**Calculated density and volume per atom of crystals of space group P6/mmm**

This table holds the density and volume per atom for 14 crystals of space group P6/mmm. None of it is measured: the numbers were computed with LDA, using the unnamed plane-wave code. The mean atomic mass column is taken from the formula, not from any of the runs.

| crystal | density (g/cm³) | volume per atom (Å³) | mean atomic mass (u) |
|---|---|---|---|
| TiMoB4 | 6.2 | 8.28 | 31 |
| P | 3.8 | 13.71 | 31 |
| Os | 22.5 | 14.07 | 190 |
| Ir | 22.4 | 14.27 | 192 |
| Pt | 21.4 | 15.11 | 195 |
| W | 19.4 | 15.76 | 184 |
| CoSn | 9.3 | 15.93 | 89 |
| Ta | 17.1 | 17.53 | 181 |
| Se | 6.8 | 19.41 | 79 |
| Ag2Br | 8.3 | 19.74 | 99 |
| Cd | 9.1 | 20.53 | 112 |
| Hf | 14.4 | 20.63 | 178 |
| NaHg2 | 10.7 | 21.93 | 141 |
| Bi | 11.7 | 29.67 | 209 |

The volume per atom ranges from 8.28 Å³ for TiMoB4 up to 29.67 Å³ for Bi. In this table, the mean atomic mass and the volume per atom show no clear relation to each other.